We run PBE+U calculations in VASP on 7 crystals that contain fluorine and collect their volume per atom, formation energy and band gap on the k-point mesh in the table below. A gap below 0.1 eV counts as zero.

| crystal | structure | volume per atom (Å³) | formation energy (eV/atom) | gap on the k-point mesh (eV) |
|---|---|---|---|---|
| LiVF4 | P2_1/c | 11.57 | -3.23 | 2.5 |
| LiYCo2F8 | I422 | 11.96 | -3.14 | 3.7 |
| K4CoNi3F12 | Im-3m | 13.57 | -2.67 | 3.5 |
| LiCrF5 | P2_1/c | 14.12 | -2.86 | 2.0 |
| CrCdAgF6 | P-31c | 14.53 | -2.44 | 1.9 |
| MnFeAg2F7 | Imma | 14.66 | -2.23 | 1.1 |
| NaMnTl2F6 | I4/mmm | 16.12 | -2.58 | 1.8 |

The table shows a clear tendency. Crystals whose band gap on the k-point mesh is larger mostly have a volume per atom that is smaller. LiYCo2F8 breaks this: its band gap on the k-point mesh is 3.7 eV against 2.5 eV for LiVF4, so it has the larger band gap on the k-point mesh, yet its volume per atom of 11.96 Å³ is larger than the 11.57 Å³ of LiVF4. Of all these crystals, MnFeAg2F7 shows the smallest band gap on the k-point mesh at 1.1 eV, while LiYCo2F8 reaches 3.7 eV, the largest band gap on the k-point mesh here.